# The mean nearest-neighbour distance, electron affinity and band gap of films that contain antimony

Below are calculated values for 15 films that contain antimony. The table gives the mean nearest-neighbour distance, electron affinity and band gap, computed with r2SCAN in the unnamed code.

```
crystal,crystal structure,film,mean nearest-neighbour distance (Å),electron affinity (eV),band gap (eV)
Mg2SbN3(100),Cmc2_1,5.1 Å,1.988,3.085,1.714
InSb(110),zinc blende,9.3 Å,2.824,3.793,0.992
CaMg2Sb2(10-11),P-3m1,17.7 Å,2.885,3.982,1.180
Al4GaSb5(100),Imm2,8.7 Å,2.651,4.039,1.000
GaIn4Sb5(100),I-4m2,9.3 Å,2.776,3.981,0.762
Al6SbAs3P2(010),Cm,6.1 Å,2.381,4.341,1.192
AlGa2InSb4(11-20),R3m,8.8 Å,2.670,3.887,0.974
GaInSb2(11-20),R3m,4.5 Å,2.661,3.778,1.275
Ga2SbAs(11-20),–,"8 Å, As at the surface",2.489,3.893,1.044
Li2TaSbO6(11-20),R-3,7.8 Å,1.908,4.701,2.782
SrCaSb(100),I4/mmm,9.7 Å,3.244,2.478,0.152
InBSbN(11-20),R3m,3.6 Å,1.783,3.251,1.676
In4CdSb4S(11-20),R3m,6.8 Å,2.724,4.268,0.692
In6SbAs2P3(10-10),P31m,19.5 Å,2.584,4.158,0.847
Ga2BiSb(11-20),R3m,4.5 Å,2.643,3.781,0.989
```

The mean nearest-neighbour distance is largest for SrCaSb(100) (3.244 Å) and smallest for InBSbN(11-20) (1.783 Å). The mean nearest-neighbour distance and the band gap tend to move in opposite directions. A larger mean nearest-neighbour distance usually comes with a smaller band gap. CaMg2Sb2(10-11) and In6SbAs2P3(10-10) break the tendency. With 2.885 Å, CaMg2Sb2(10-11) has a larger mean nearest-neighbour distance than In6SbAs2P3(10-10), which has 2.584 Å. Yet the band gap of CaMg2Sb2(10-11), 1.180 eV, is larger than that of In6SbAs2P3(10-10), 0.847 eV.